# Computed ionisation energy, electron affinity and minimum direct gap for films with (11-20) faces

For 10 films with (11-20) faces, we calculated the ionisation energy, electron affinity and minimum direct gap with HISS, using the unnamed plane-wave code. The results are collected in the table below. All structures were taken from an earlier relaxation with HSE06.

```
crystal	crystal structure	film	ionisation energy (eV)	electron affinity (eV)	minimum direct gap (eV)
In4AsP3(11-20)	P3m1	4.2 Å	6.2	3.3	2.9
ZrZnN2(11-20)	P3m1	6.5 Å	5.2	1.5	3.7
Zn2Cd2SeS3(11-20)	R3m	10.0 Å	6.8	3.7	3.1
La2MgHfO6(11-20)	R-3	11.4 Å	7.3	1.4	5.9
InHgPSe(11-20)	R3m	6.3 Å	6.1	4.0	2.0
In2O3(11-20)	R-3c	5.5 Å	8.0	5.0	3.0
RbGaSbH(11-20)	P3m1	4.4 Å	4.3	2.4	2.0
CuScO2(11-20)	R-3m	4.8 Å	5.3	1.4	3.9
ZnSe(11-20)	R3m	8.0 Å	6.8	3.3	3.4
Y2ZnNiO6(11-20)	R-3	5.4 Å	8.0	5.4	2.7
```

Averaged over the 4 crystals that contain oxygen, the minimum direct gap is 3.9 eV. For the remaining crystals it is 2.9 eV. As a rule, though not a strict one, the electron affinity decreases as the minimum direct gap increases. One exception is given by In2O3(11-20) and RbGaSbH(11-20): the minimum direct gap is larger for In2O3(11-20) (3.0 eV) than for RbGaSbH(11-20) (2.0 eV), while the electron affinity is larger for In2O3(11-20) (5.0 eV) than for RbGaSbH(11-20) (2.4 eV).